### Formation energy and volume per atom for crystals that contain hafnium

For 11 crystals that contain hafnium we ran PBEsol calculations in VASP. The table shows the resulting formation energy and volume per atom. We list the mean atomic mass for reference. It is obtained from the formula alone.

| crystal | structure | formation energy (eV/atom) | mean atomic mass (u) | volume per atom (Å³) |
|---|---|---|---|---|
| Sr3ZrHf2O9 | Cmmm | −3.44 | 57 | 13.87 |
| Zr2HfSiO8 | C222 | −3.27 | 43 | 12.58 |
| SrHf2PbO6 | Pmm2 | −3.07 | 75 | 13.90 |
| ZrHfNb2O8 | I-4 | −3.01 | 49 | 10.73 |
| SrHfTiPbO6 | I-4 | −2.96 | 62 | 12.73 |
| ZrHfTaN3 | P-3m1 | −1.69 | 82 | 11.17 |
| ZrHfSi2S2 | Imma | −1.29 | 65 | 16.38 |
| HfAl2WN4 | P3m1 | −0.94 | 59 | 9.79 |
| ZrHf2Sn3N8 | C2/m | −0.82 | 65 | 13.22 |
| HfTaVC2 | R3m | −0.62 | 87 | 12.24 |
| HfCo2Ge | P4/mmm | −0.35 | 92 | 13.42 |

If you compare pairs of crystals, the one with the higher mean atomic mass mostly also has the higher formation energy. An example that breaks the pattern: SrHf2PbO6 (mean atomic mass 75 u, formation energy −3.07 eV/atom) and HfAl2WN4 (mean atomic mass 59 u, formation energy −0.94 eV/atom). Although the mean atomic mass of SrHf2PbO6 is higher, its formation energy is lower. A further counterexample: ZrHfTaN3 has a higher mean atomic mass than ZrHf2Sn3N8 (82 u and 65 u), yet the formation energy of ZrHfTaN3 is lower, at −1.69 eV/atom against −0.82 eV/atom for ZrHf2Sn3N8. The highest formation energy in the table belongs to HfCo2Ge (−0.35 eV/atom). The lowest formation energy belongs to Sr3ZrHf2O9 (−3.44 eV/atom).